### Calculated shear modulus, mean nearest-neighbour distance and longitudinal speed of sound of crystals that contain nickel

We calculate the shear modulus, mean nearest-neighbour distance and longitudinal speed of sound of 8 crystals that contain nickel. We use r2SCAN and run the calculations in the unnamed code. The table below shows the results.

```
crystal              shear modulus (GPa)  mean nearest-neighbour distance (Å)  longitudinal speed of sound (km/s)
NiO (P4_2/mmc)                        63                               1.8660                                 6.8
NiRuSi2 (P2_1)                       107                               2.3636                                 7.1
Ti2NiS4 (C2/m)                        57                               2.3725                                 6.4
NiSiGe (P4/mmm)                       43                               2.3744                                 5.6
AlNiCu (P3m1)                         60                               2.4640                                 5.8
ZrTiNi2Ge2 (P-4m2)                    90                               2.4755                                 6.2
Ta6AlNi (Pm-3)                        89                               2.6171                                 4.7
LuNi2 (cubic Laves)                   59                               2.6184                                 4.4
```

The mean nearest-neighbour distance of LuNi2 is 2.6184 Å. This is the largest value here. The smallest value belongs to NiO, at 1.8660 Å. The table shows a trend. The mean nearest-neighbour distance is usually smaller in crystals whose longitudinal speed of sound is higher. NiSiGe has a longitudinal speed of sound of 5.6 km/s and a mean nearest-neighbour distance of 2.3744 Å. ZrTiNi2Ge2 has a higher longitudinal speed of sound, 6.2 km/s. Its mean nearest-neighbour distance, 2.4755 Å, is nonetheless larger. This pair goes against the trend.